Crystals of four elements, calculated density of states near the Fermi level and Fermi velocity

Below are the density of states near the Fermi level and Fermi velocity of 7 crystals of four elements. The values come from AM05 calculations done in Quantum ESPRESSO 7.5, not from measurement. All structures were first relaxed with PBEsol and then used as they were. The mean atomic mass is listed for reference and follows from the formula, not from any calculation.

```
crystal  structure  mean atomic mass (u)  DOS within 0.2 eV of the Fermi level (states/eV per atom)  mean Fermi velocity (×10⁵ m/s)
TiNbCN        P3m1                  41.7                                                        0.7                             2.5
TiRuCN        P3m1                  43.7                                                        0.5                             3.0
MgSiAsP        R3m                  39.6                                                        0.4                             3.4
TaMoCN         R3m                  75.7                                                        0.3                             5.8
HfTiCN      P4/mmm                  63.1                                                        0.3                             7.0
GaInSbN       Pmm2                  80.1                                                        0.3                             7.4
TaNbCN         R3m                  75.0                                                        0.3                             7.9
```

TaNbCN has the highest Fermi velocity in the table, 7.9 ×10⁵ m/s, and TiNbCN the lowest, 2.5 ×10⁵ m/s. As a rule, the Fermi velocity tends to be lower where the density of states near the Fermi level is higher. If we take only the 3 crystals that contain titanium, the mean Fermi velocity is 4.2 ×10⁵ m/s, compared with 6.1 ×10⁵ m/s for the remaining ones.